## Values of Debye temperature and heat capacity at 300 K for crystals of space group Pm-3m

The table lists Debye temperature and heat capacity at 300 K for 17 crystals of space group Pm-3m. All values were calculated with PET-OMAD-S in UPET 0.3.1.

| crystal | elastic Debye temperature (K) | isobaric heat capacity at 300 K (J/(K·mol of atoms)) |
|---|---|---|
| LuRh3B | 346 | 22 |
| Sc4SeS3 | 458 | 23 |
| Ti3NbC4 | 808 | 18 |
| Ca3BiN | 370 | 23 |
| Ti4C3N | 881 | 17 |
| Na8SeS3 | 316 | 25 |
| NaAg3Cl4 | 182 | 25 |
| CsRb3Br4 | 131 | 26 |
| Sc4SN3 | 801 | 21 |
| ZrNb3C4 | 653 | 19 |
| SrCa3O4 | 578 | 22 |
| Ca3PbTe4 | 215 | 25 |
| Mg3ZnO4 | 789 | 20 |
| K8SeS3 | 230 | 25 |
| CaCd3F8 | 335 | 23 |
| Na4ICl3 | 245 | 26 |
| Ti3AlB | 620 | 21 |

Where the heat capacity at 300 K is higher, the Debye temperature is mostly lower. One exception is Na4ICl3 against NaAg3Cl4. Na4ICl3 has the higher heat capacity at 300 K (26 J/(K·mol of atoms) against 25 J/(K·mol of atoms)), but its Debye temperature is higher: 245 K against 182 K.